For 9 crystals of four elements, I ran r2SCAN calculations in the unnamed plane-wave code and collected the mean nearest-neighbour distance and maximum zone-centre phonon frequency without LO shift in the table below.

```
crystal     structure  mean nearest-neighbour distance (Å)  max. phonon at Γ, no LO shift (cm⁻¹)
MgPbTeSe          R3m                                2.939                                201.14
KNaGa2Te4        I422                                2.859                                227.65
LiAl2AgS4         I-4                                2.320                                441.38
Zr3PbO4F6       Fm-3m                                2.188                                663.79
LaYAl2O6          R32                                1.989                                767.09
BaTiAl2O6         R32                                1.919                                803.82
ScIn2Cu3O6       C2/m                                1.910                                677.62
Cd2SiGeO6          R3                                1.891                                746.43
LuScAs2O8       I-4m2                                1.772                                914.62
```

The mean nearest-neighbour distance ranges from 1.772 Å for LuScAs2O8 up to 2.939 Å for MgPbTeSe. There is a tendency for the maximum zone-centre phonon frequency without LO shift to be lower where the mean nearest-neighbour distance is larger. LaYAl2O6 has a larger mean nearest-neighbour distance than ScIn2Cu3O6 (1.989 Å vs. 1.910 Å), yet the maximum zone-centre phonon frequency without LO shift of LaYAl2O6 is higher: 767.09 cm⁻¹ vs. 677.62 cm⁻¹.